## Results for films with (111) faces: surface energy and mean nearest-neighbour distance

Listed are 6 films with (111) faces with their surface energy and mean nearest-neighbour distance, each calculated with EAM in LAMMPS.

```
crystal     crystal structure    film  surface energy (J/m²)  mean nearest-neighbour distance (Å)
Ni(111)                   fcc  16.2 Å                    1.4                               2.4844
FeNi3(111)         Cu3Au type  10.2 Å                    1.7                               2.4914
Co(111)                   fcc  14.2 Å                    2.0                               2.5007
Fe3Pt(111)         Cu3Au type  10.6 Å                    2.1                               2.5026
Cu(111)                   fcc   6.3 Å                    1.5                               2.5355
Ru(111)                   fcc  11.0 Å                    2.7                               2.7067
```

As a tendency, crystals whose mean nearest-neighbour distance is larger also have a higher surface energy. The tendency does not hold for Cu(111) and Co(111): the mean nearest-neighbour distance of Cu(111) is larger (2.5355 Å against 2.5007 Å), but its surface energy, 1.5 J/m², is lower than that of Co(111), 2.0 J/m².